# Table of mean nearest-neighbour distance and density for crystals that contain silicon

We list 9 crystals that contain silicon in the table below. Each row shows the mean nearest-neighbour distance and density of one crystal. These values were computed with vdW-DF-cx in Quantum ESPRESSO.

```
crystal,structure,mean nearest-neighbour distance (Å),density (g/cm³)
Hf2SiGe,Pmmm,2.7111,10.63
Ta2SiGe,Pmmm,2.6082,11.98
CaAu2Si2,I4/mmm,2.5952,8.71
YPd2Si2,I4/mmm,2.5282,7.10
CaNi2Si2,I4/mmm,2.4429,4.73
YNi2Si2,I4/mmm,2.4326,5.96
YFe2Si2,I4/mmm,2.4065,5.87
SiGe,zinc blende,2.3982,3.94
ZnSiN2,R3m,1.7812,4.80
```

Where the density is higher, the mean nearest-neighbour distance is usually larger too. YFe2Si2 and CaNi2Si2 go against this tendency. The density of YFe2Si2 is higher, at 5.87 g/cm³ against 4.73 g/cm³. Yet its mean nearest-neighbour distance is smaller, at 2.4065 Å against 2.4429 Å.